# Formation energy and volume per atom computed for crystals that contain dysprosium

The formation energy and volume per atom given here for 19 crystals that contain dysprosium are results of PBE calculations carried out with VASP 6.6.1. Mean atomic masses are taken from the chemical formula and are not results of the calculations. Calculations of this kind do not establish that every crystal listed can be synthesised, and some are known only as hypothetical structures.

| crystal | structure | mean atomic mass (u) | formation energy (eV/atom) | volume per atom (Å³) |
|---|---|---|---|---|
| Dy3Al4Co4 | I-43m | 76 | −0.42 | 17.6 |
| DyEr2Al8Co3 | Immm | 64 | −0.46 | 17.5 |
| DyGaCo | Pnma | 97 | −0.50 | 17.8 |
| Dy7Fe4Sn13 | P4/m | 121 | −0.42 | 23.6 |
| Dy3In2Co6 | Im-3m | 97 | −0.14 | 17.4 |
| Dy3MgNi3 | Pnma | 98 | −0.40 | 20.0 |
| Dy8MnAl3 | P6_3mc | 120 | −0.19 | 25.8 |
| DyNi3Au2 | P6/mmm | 122 | −0.35 | 16.2 |
| TbDyNi2Sb2 | P6_3/mmc | 114 | −0.82 | 21.1 |
| Dy3Ga4Ni3Ru4 | Immm | 96 | −0.38 | 16.7 |
| DyNi2B2 | C2/c | 60 | −0.56 | 12.1 |
| Dy3Al3Co9Si2 | P-62m | 68 | −0.41 | 14.0 |
| Dy3Mg2CrS8 | R-3m | 60 | −1.88 | 23.4 |
| DyMn9Ge2 | I4_1/amd | 67 | −0.03 | 13.1 |
| Dy3Ni6Si2 | Im-3m | 81 | −0.66 | 15.2 |
| DyFe2SiC | Cmcm | 63 | −0.54 | 13.2 |
| DyBi | rock salt | 186 | −0.83 | 32.8 |
| Dy2Ga9FeCo2 | Cmcm | 80 | −0.44 | 15.9 |
| DyNiP | P6_3/mmc | 84 | −1.24 | 16.9 |

Sorting by the formation energy does not bring the mean atomic mass into any recognisable order. TbDyNi2Sb2 and DyBi have nearly the same formation energy (−0.82 eV/atom and −0.83 eV/atom), but their mean atomic mass differs clearly (114 u and 186 u).